The table below lists the lattice parameter a, formation energy and density of 8 crystals of space group Pmm2 that contain selenium, as calculated with PBE+D3(BJ) in GPAW. The mean atomic mass is included for reference. It is derived from the formula, not from the calculations.

```
crystal	a (Å)	formation energy (eV/atom)	mean atomic mass (u)	density (g/cm³)
Mo2SeS3	3.1790	-0.93	61	5.68
TiMo3Se8	3.3029	-0.73	81	6.74
ReMo3Se8	3.2507	-0.55	92	7.83
NbW2MoSe8	3.3142	-0.66	99	8.22
W3MoSe8	3.2773	-0.59	107	8.95
ReW3Se8	3.2560	-0.45	114	9.63
TiW3Te4Se4	3.4192	-0.41	119	8.85
CdPbTeSe	4.4746	-0.28	132	5.91
```

In general, a higher mean atomic mass goes together with a larger lattice parameter a. ReW3Se8 and TiMo3Se8 form an exception: with mean atomic mass values of 114 u and 81 u, the lattice parameter a of ReW3Se8 (3.2560 Å) is smaller than that of TiMo3Se8 (3.3029 Å). Of the crystals listed, CdPbTeSe has the largest lattice parameter a, 4.4746 Å, and Mo2SeS3 the smallest, 3.1790 Å. Separating the 5 crystals that contain molybdenum from the others gives mean lattice parameters a of 3.2648 Å and 3.7166 Å, respectively.